The following table gathers 17 crystals that contain indium, together with their minimum direct gaps as calculated at the LDA level in GPAW. The structures entering these calculations come from an earlier relaxation with HSE06. Only the mean atomic mass stands apart here, as it is obtained from the formula and not from the calculations.

| crystal | structure | mean atomic mass (u) | minimum direct gap (eV) |
|---|---|---|---|
| ScInAu2S4 | P222_1 | 85.24 | 1.242 |
| CaInAgSe3 | Cm | 83.28 | 0.239 |
| LiInCd2Se4 | I-42m | 82.81 | 0.949 |
| InBiO3 | Cm | 74.36 | 3.088 |
| AlInAs2 | P3m1 | 72.91 | 0.187 |
| In2S3 | Cc | 65.16 | 1.464 |
| ScInAg2S4 | P222_1 | 62.97 | 1.244 |
| CuInS2 | R-3m | 60.62 | 0.926 |
| In2O3 | R-3c | 55.53 | 1.160 |
| InCu2BS4 | I-4 | 47.62 | 1.122 |
| NbInO4 | P2/c | 45.29 | 3.367 |
| InAlN2 | Pna2_1 | 42.45 | 1.698 |
| Li2InBS4 | I-4 | 33.47 | 2.900 |
| Na2InH4IO4 | P4/nmm | 29.64 | 2.946 |
| Na2InH4BrO4 | P4/nmm | 25.73 | 3.165 |
| Na2InH4ClO4 | P4/nmm | 22.02 | 3.309 |
| Na2InH4O4F | P4/nmm | 20.65 | 3.127 |

As a rule, though not without exceptions, the crystals whose minimum direct gap is larger are those whose mean atomic mass is lower. Contrary to this tendency, InBiO3 has a larger minimum direct gap than InCu2BS4 (3.088 eV against 1.122 eV), while its mean atomic mass is higher (74.36 u against 47.62 u). Compare also ScInAu2S4 with AlInAs2. Although ScInAu2S4 has the larger minimum direct gap, 1.242 eV as opposed to 0.187 eV, the mean atomic mass of ScInAu2S4 is higher: 85.24 u against 72.91 u for AlInAs2. As for the minimum direct gap, the two ends of the range are marked by NbInO4 with 3.367 eV and by AlInAs2 with 0.187 eV.